The table below lists the density and volume per atom of 14 crystals of space group Immm, as calculated with SevenNet-0 in SevenNet. Mean atomic masses are fixed by the chemical formula and therefore require no calculation. Such calculations leave open whether every crystal listed can be made. Some exist only on paper.

| crystal | density (g/cm³) | mean atomic mass (u) | volume per atom (Å³) |
|---|---|---|---|
| Zr4HfN5 | 8.36 | 61.34 | 12.2 |
| Si3GeO8 | 4.68 | 23.74 | 8.4 |
| HfVSn2O8 | 6.80 | 49.57 | 12.1 |
| YSc2Ga2N5 | 5.53 | 38.83 | 11.7 |
| Si3SnO8 | 4.99 | 27.58 | 9.2 |
| Si3PbO8 | 6.01 | 34.95 | 9.7 |
| TiTa2C3 | 11.32 | 74.30 | 10.9 |
| CrGaF5 | 3.79 | 30.96 | 13.6 |
| Sc3RuC4 | 5.06 | 35.50 | 11.7 |
| LuTa2AlO8 | 8.11 | 57.65 | 11.8 |
| TaW2N3 | 15.63 | 98.44 | 10.5 |
| Na3Ag2F5 | 4.39 | 37.97 | 14.4 |
| Ti2CrN3 | 5.64 | 31.63 | 9.3 |
| TiRu3O8 | 6.12 | 39.92 | 10.8 |

The extremes of the density in this set are TaW2N3, at 15.63 g/cm³, and CrGaF5, at 3.79 g/cm³, the former being the highest and the latter the lowest. A higher mean atomic mass is usually accompanied by a higher density in this table. Not every crystal fits. Na3Ag2F5 has a higher mean atomic mass than Ti2CrN3 (37.97 u against 31.63 u), but a lower density (4.39 g/cm³ against 5.64 g/cm³). The difference in density between Na3Ag2F5 and Ti2CrN3 is explained by the space the atoms occupy. The volume per atom of Na3Ag2F5 is 14.4 Å³ against 9.3 Å³, which more than offsets its heavier atoms. A further counterexample is provided by YSc2Ga2N5 and Si3PbO8. Although the mean atomic mass of YSc2Ga2N5 is higher (38.83 u against 34.95 u), its density is lower, at 5.53 g/cm³ as opposed to 6.01 g/cm³ for Si3PbO8. YSc2Ga2N5 has heavier atoms than Si3PbO8 yet is less dense. The larger volume per atom, 11.7 Å³ against 9.7 Å³, accounts for this.